Computed work function and density of states near the Fermi level for films with (11-20) faces

The table lists the work function and density of states near the Fermi level of 13 films with (11-20) faces, calculated with PBE in VASP. All calculations start from geometries previously relaxed with PBEsol.

```
crystal         crystal structure                     film  work function (eV)  DOS within 0.2 eV of the Fermi level (states/eV per atom)
CdCuSe2(11-20)                R3m                    4.0 Å               5.621                                                      0.825
LiNiSO(11-20)                P3m1                    6.0 Å               4.955                                                      0.540
Co3Ge2(11-20)               P-6m2                    7.8 Å               4.802                                                      1.026
RhTe2(11-20)            CdI2 type                    9.8 Å               4.795                                                      0.604
TiB2(11-20)                P6/mmm                   10.6 Å               4.694                                                      0.453
NiPd(11-20)                  R-3m                    8.0 Å               4.663                                                      1.577
PdTeSe(11-20)                P3m1                    9.7 Å               4.535                                                      0.317
NbInSi2(11-20)                R3m                    6.9 Å               4.498                                                      0.490
WN(11-20)                 WC type                    5.7 Å               4.466                                                      0.329
Co2AsI(11-20)               P-6m2                    7.2 Å               4.416                                                      1.214
TaNbC2(11-20)               P-6m2                    9.1 Å               3.905                                                      0.560
ZrHf(11-20)               WC type                    4.8 Å               3.296                                                      1.244
BaSi2(11-20)                    –  10 Å, Ba at the surface               3.029                                                      0.315
```

Within this set, the density of states near the Fermi level shows no consistent dependence on the work function. WN(11-20) and Co2AsI(11-20) have nearly the same work function (4.466 eV and 4.416 eV) but clearly different values of density of states near the Fermi level (0.329 states/eV per atom and 1.214 states/eV per atom). In terms of density of states near the Fermi level, NiPd(11-20) (1.577 states/eV per atom) and BaSi2(11-20) (0.315 states/eV per atom) mark the two ends of the range.